For 8 crystals that contain silicon, Fermi velocities were calculated with PBE using FLEUR MaX-R8.1 and are tabulated below. The crystal structures had been relaxed with PBEsol before these calculations. Unlike the other columns, the mean atomic mass is taken from the formula.

```json
[
  {"crystal": "YSi (Cmcm)", "mean Fermi velocity (×10⁵ m/s)": 4.3, "mean atomic mass (u)": 58.50},
  {"crystal": "SrMgSi (P-6m2)", "mean Fermi velocity (×10⁵ m/s)": 2.8, "mean atomic mass (u)": 46.67},
  {"crystal": "Ni3Si (Cu3Au type)", "mean Fermi velocity (×10⁵ m/s)": 1.7, "mean atomic mass (u)": 51.04},
  {"crystal": "Si2Sn (antifluorite)", "mean Fermi velocity (×10⁵ m/s)": 11.0, "mean atomic mass (u)": 58.29},
  {"crystal": "TiSi2 (Immm)", "mean Fermi velocity (×10⁵ m/s)": 6.0, "mean atomic mass (u)": 34.68},
  {"crystal": "ZrSi (NiAs type)", "mean Fermi velocity (×10⁵ m/s)": 4.1, "mean atomic mass (u)": 59.65},
  {"crystal": "TiSi2 (I4/mmm)", "mean Fermi velocity (×10⁵ m/s)": 4.4, "mean atomic mass (u)": 34.68},
  {"crystal": "InSi (rock salt)", "mean Fermi velocity (×10⁵ m/s)": 12.4, "mean atomic mass (u)": 71.45}
]
```

Here the Fermi velocity says little about the mean atomic mass.